Below are 12 point defects in crystals that contain rhodium with their distance to the site's neighbours, density of states near the Fermi level, change in volume per atom and maximum atomic spin moment. The values come from calculations with PBEsol, run in the unnamed code.

```
crystal     crystal structure                                            defect  mean distance to neighbours (Å)  DOS within 0.4 eV of the Fermi level (states/eV per atom)  change in volume (%)  max. spin moment of an atom (μB)
MnRhSb           half-Heusler                        Si-doped, cell of 24 atoms                           2.4451                                                        0.6                -2.276                              3.73
Cr3Rh                   Pm-3n                        Co-doped, cell of 32 atoms                           2.4811                                                        1.4                -0.987                              0.87
Ti2Rh                  I4/mmm                        Mn-doped, cell of 27 atoms                           2.8516                                                        0.7                -0.922                              2.52
Rh3Si2                  P-3m1                        Fe-doped, cell of 30 atoms                           2.6190                                                        0.3                -0.743                              1.21
Rh                        fcc                        Co-doped, cell of 27 atoms                           2.6472                                                        1.4                -0.705                              1.49
Rh3Se8                    R-3                        Ni-doped, cell of 33 atoms                           2.4415                                                        0.3                -0.550                              0.18
MnAl2FeRh4             P4/mmm                        Co-doped, cell of 32 atoms                           2.5705                                                        0.6                -0.528                              3.63
TaAl5Rh4               P4/mmm                        Co-doped, cell of 40 atoms                           2.5699                                                        0.4                -0.299                              1.76
CoRh                  WC type  5.56% Ni, +2% biaxial strain in the (0001) plane                           2.6176                                                        1.3                -0.057                              1.94
CrRh3              Cu3Au type                                          4.17% Pt                           2.6640                                                        1.0                 0.406                              1.80
CuRh2Si               Heusler                        Mn-doped, cell of 32 atoms                           2.5219                                                        0.4                 0.517                              3.52
Co3Rh              Cu3Au type                        Au-doped, cell of 32 atoms                           2.5643                                                        1.3                 0.842                              1.73
```

The distance to the site's neighbours varies without a clear pattern as the change in volume per atom changes. The change in volume per atom ranges from -2.276 % for Si-doped MnRhSb to 0.842 % for Au-doped Co3Rh.